Crystals that contain ruthenium: elastic constant C13, elastic constant C33 and Poisson's ratio

The table below lists the elastic constant C13, elastic constant C33 and Poisson's ratio of 16 crystals that contain ruthenium, all of which were calculated with PET-OMat-S in UPET 0.3.1.

| crystal | C13 (GPa) | C33 (GPa) | Poisson's ratio |
|---|---|---|---|
| Al6NiRu (P-6m2) | 49 | 246.9 | 0.3379 |
| TiGaNiRu (P4mm) | 116 | 301.5 | 0.3076 |
| ZrCoRuSi2 (I-4m2) | 118 | 296.8 | 0.2868 |
| ThRu3Si2 (P6/mmm) | 137 | 329.4 | 0.2754 |
| CoRuSiGe (P4mm) | 144 | 240.2 | 0.3661 |
| Sc5RuN6 (P-3m1) | 146 | 334.9 | 0.2720 |
| AlCuRu (I4mm) | 149 | 199.5 | 0.3530 |
| TiNbCoRu (P4mm) | 153 | 276.5 | 0.3271 |
| Al7CuRu8 (I4/mmm) | 155 | 282.2 | 0.2888 |
| AlGaCu2Rh2Ru2 (P4mm) | 159 | 234.9 | 0.3301 |
| TaIrRuGe (P4mm) | 163 | 382.5 | 0.3510 |
| TaAlNiRu (P4mm) | 179 | 233.5 | 0.3603 |
| Ir3Ru3W2 (P-6m2) | 181 | 616.2 | 0.2602 |
| HfRu2N3 (P-3m1) | 183 | 400.1 | 0.2876 |
| RuMo3Si4 (P-6m2) | 189 | 353.5 | 0.2980 |
| TaNbRu6 (P4/mmm) | 204 | 351.7 | 0.3031 |

In most cases, the crystals with a higher elastic constant C33 are the ones whose Poisson's ratio is lower, so the two properties tend to change in opposite directions. TaIrRuGe does not follow this trend, however: its elastic constant C33 is higher than that of Al7CuRu8 (382.5 GPa against 282.2 GPa), yet its Poisson's ratio, 0.3510, is higher than the 0.2888 of Al7CuRu8.